This table gives the mean nearest-neighbour distance, effective electron mass and density for 7 crystals that contain germanium. The values come from calculations with PBE, done in SIESTA 5.4.2.

| crystal | structure | mean nearest-neighbour distance (Å) | electron mass (mₑ) | density (g/cm³) |
|---|---|---|---|---|
| ZrGe2O6 | C222 | 1.80 | 0.982 | 3.077 |
| SiGeO4 | P2_1 | 1.69 | 0.638 | 3.204 |
| GeO2 | P3_221 | 1.79 | 0.433 | 4.127 |
| GeO2 | P3_121 | 1.79 | 0.429 | 4.127 |
| Ge3N4 | P6_3/m | 1.87 | 0.216 | 4.997 |
| Sr2GeTe3 | P-3m1 | 3.23 | 0.220 | 5.073 |
| HfGeO4 | P-42_1m | 1.97 | 0.380 | 7.633 |

Of all crystals in the table, ZrGe2O6 has the largest effective electron mass, at 0.982 mₑ. The smallest effective electron mass belongs to Ge3N4, at 0.216 mₑ. The effective electron mass and the density tend to move in opposite directions. Where the effective electron mass is larger, the density is mostly lower. Compare HfGeO4 with Ge3N4. The effective electron mass is larger for HfGeO4 (0.380 mₑ) than for Ge3N4 (0.216 mₑ). Still, the density of HfGeO4 is higher, at 7.633 g/cm³ against 4.997 g/cm³.